# Tabulated densities of states near the Fermi level for crystals of two elements

For 13 crystals of two elements, the densities of states near the Fermi level were computed with GPAW using WC. The values are collected in the table below. The crystal structures had been relaxed beforehand with PBE. The column for mean atomic mass stands apart from the others, being derived from the formula rather than calculated.

| crystal | mean atomic mass (u) | DOS within 0.2 eV of the Fermi level (states/eV per atom) |
|---|---|---|
| FeN (zinc blende) | 35 | 0.665 |
| TiSi (I-4m2) | 38 | 0.410 |
| MgZn (Pmmn) | 45 | 0.308 |
| FeCo9 (P-6m2) | 59 | 0.971 |
| SiSn (I-4m2) | 73 | 0.421 |
| Ge5Sn (R32) | 80 | 0.501 |
| CrTe (NiAs type) | 90 | 1.259 |
| Ni3Sn4 (C2/m) | 93 | 0.443 |
| NbMo (Cmmm) | 94 | 0.639 |
| Nb3Sn (Pm-3n) | 99 | 1.450 |
| LiPt (CsCl type) | 101 | 0.360 |
| WAs2 (C2/m) | 111 | 0.402 |
| Pt2Ge3 (P-3m1) | 122 | 0.485 |

The density of states near the Fermi level gives little indication of the mean atomic mass here. The highest density of states near the Fermi level in the table, 1.450 states/eV per atom, belongs to Nb3Sn, whereas MgZn has the lowest, 0.308 states/eV per atom. Despite an almost equal density of states near the Fermi level, 0.410 states/eV per atom for TiSi and 0.402 states/eV per atom for WAs2, the two crystals show a distinctly different mean atomic mass: 38 u and 111 u, respectively.